Band gaps, crystals that contain hafnium

The band gaps of 9 crystals that contain hafnium were calculated with MS2, using VASP, and are given in the table. The input structures are PBE+D3(BJ) relaxed structures. Mean atomic mass is not a calculated result. It follows from the formula.

| crystal | structure | mean atomic mass (u) | band gap (eV) |
|---|---|---|---|
| HfSb2H2O6 | P-3m1 | 47.27 | 3.26 |
| HfTiI8 | P2 | 124.16 | 1.26 |
| HfSeS | P3m1 | 96.51 | 0.71 |
| HfSeS | Cm | 96.51 | 0.68 |
| HfSe2 | CdI2 type | 112.14 | 0.39 |
| ZrHf3Se8 | C2/m | 104.87 | 0.32 |
| ZrHfSe4 | P2_1/m | 97.60 | 0.27 |
| HfSnSe2S2 | P2/m | 86.54 | 0.00 |
| HfReMo2S8 | P3m1 | 67.76 | 0.00 |

In this set, band gap does not follow mean atomic mass in any clear way. Mean band gap: 0.40 eV for the 6 crystals that contain selenium, 1.51 eV for the others.